**Crystals that contain germanium: density, effective electron mass and mean nearest-neighbour distance**

I ran PBE calculations in VASP 6.6.1 for 15 crystals that contain germanium. The table gives the resulting density, effective electron mass and mean nearest-neighbour distance for each of them.

```json
[
  {"crystal": "K2Na2GeSe4 (Fddd)", "density (g/cm³)": 2.98, "electron mass (mₑ)": 0.3, "mean nearest-neighbour distance (Å)": 2.712},
  {"crystal": "SiGeCO6 (P2)", "density (g/cm³)": 3.08, "electron mass (mₑ)": 0.7, "mean nearest-neighbour distance (Å)": 1.504},
  {"crystal": "Si4GeSn2CO16 (C2)", "density (g/cm³)": 3.24, "electron mass (mₑ)": 0.7, "mean nearest-neighbour distance (Å)": 1.616},
  {"crystal": "Zn4GeSn3O12 (Cm)", "density (g/cm³)": 4.43, "electron mass (mₑ)": 0.3, "mean nearest-neighbour distance (Å)": 1.919},
  {"crystal": "CsGeI3 (P4/mbm)", "density (g/cm³)": 4.50, "electron mass (mₑ)": 0.1, "mean nearest-neighbour distance (Å)": 3.226},
  {"crystal": "Si3Ge3N8 (C2)", "density (g/cm³)": 4.61, "electron mass (mₑ)": 0.3, "mean nearest-neighbour distance (Å)": 1.773},
  {"crystal": "Ga2Ge2O7 (C2/c)", "density (g/cm³)": 4.75, "electron mass (mₑ)": 0.3, "mean nearest-neighbour distance (Å)": 1.779},
  {"crystal": "Ge2TeS (Pm)", "density (g/cm³)": 4.82, "electron mass (mₑ)": 0.2, "mean nearest-neighbour distance (Å)": 2.560},
  {"crystal": "Sc2GeSnO6 (R3)", "density (g/cm³)": 4.89, "electron mass (mₑ)": 0.8, "mean nearest-neighbour distance (Å)": 2.091},
  {"crystal": "Zn3GeTeSe2S (Pm)", "density (g/cm³)": 4.97, "electron mass (mₑ)": 0.3, "mean nearest-neighbour distance (Å)": 2.485},
  {"crystal": "TiGeO4 (Pmn2_1)", "density (g/cm³)": 4.99, "electron mass (mₑ)": 0.6, "mean nearest-neighbour distance (Å)": 1.920},
  {"crystal": "Mg2Zn2GeSn3O12 (R3)", "density (g/cm³)": 5.83, "electron mass (mₑ)": 0.2, "mean nearest-neighbour distance (Å)": 2.018},
  {"crystal": "GeSnN2 (Ima2)", "density (g/cm³)": 6.34, "electron mass (mₑ)": 0.3, "mean nearest-neighbour distance (Å)": 1.975},
  {"crystal": "ZrHfGeSnO8 (I-4)", "density (g/cm³)": 7.28, "electron mass (mₑ)": 0.5, "mean nearest-neighbour distance (Å)": 1.944},
  {"crystal": "HfZn2GeO6 (R3)", "density (g/cm³)": 7.30, "electron mass (mₑ)": 0.3, "mean nearest-neighbour distance (Å)": 1.958}
]
```

The density ranges from 2.98 g/cm³ for K2Na2GeSe4 up to 7.30 g/cm³ for HfZn2GeO6. The mean nearest-neighbour distance and density columns show no clear relation to each other. Compare TiGeO4 and ZrHfGeSnO8: almost equal in mean nearest-neighbour distance, at 1.920 Å and 1.944 Å, yet far apart in density, at 4.99 g/cm³ and 7.28 g/cm³. I split the table into the 3 crystals that contain silicon and the remaining ones. Their mean densities are 3.64 g/cm³ and 5.26 g/cm³.